## Minimum direct gaps across crystals that contain magnesium

We calculated the minimum direct gaps of 12 crystals that contain magnesium with HSEsol, using the unnamed plane-wave code, and collected the results in the table below. The crystal structures were relaxed beforehand with PBEsol. The mean atomic mass is set by the formula alone, not by the calculations.

| crystal | structure | minimum direct gap (eV) | mean atomic mass (u) |
|---|---|---|---|
| MgSiN2 | P3m1 | 2.85 | 20.1 |
| MgO | rock salt | 6.42 | 20.2 |
| MgTiO3 | R-3 | 5.30 | 24.0 |
| Mg3ZnO4 | R-3m | 5.13 | 25.3 |
| MgZnO2 | P-4m2 | 3.58 | 30.4 |
| MgZnO2 | R-3m | 4.01 | 30.4 |
| Mg2ZnCdO4 | P4/mmm | 3.90 | 36.3 |
| MgZn5O6 | P3m1 | 2.67 | 37.3 |
| Mg2Zn3SeS4 | R3m | 2.76 | 45.2 |
| Mg4Se3S | R3m | 3.53 | 45.8 |
| MgHgO2 | P3m1 | 0.86 | 64.2 |
| Mg3Zn2CdTe6 | P31m | 2.20 | 90.1 |

The minimum direct gap is largest for MgO (6.42 eV) and smallest for MgHgO2 (0.86 eV). On the whole, the minimum direct gap drops as the mean atomic mass rises, though not in every case. MgZnO2 (R-3m) and MgSiN2 run the other way. The mean atomic mass of MgZnO2 (R-3m), at 30.4 u, is higher than the 20.1 u of MgSiN2, yet the minimum direct gap of MgZnO2 (R-3m) is larger, at 4.01 eV against 2.85 eV. Likewise, Mg4Se3S has a higher mean atomic mass than MgZn5O6, at 45.8 u against 37.3 u, and still a larger minimum direct gap, at 3.53 eV against 2.67 eV. MgSiN2 and MgO have nearly the same mean atomic mass (20.1 u and 20.2 u) but clearly different minimum direct gap (2.85 eV and 6.42 eV).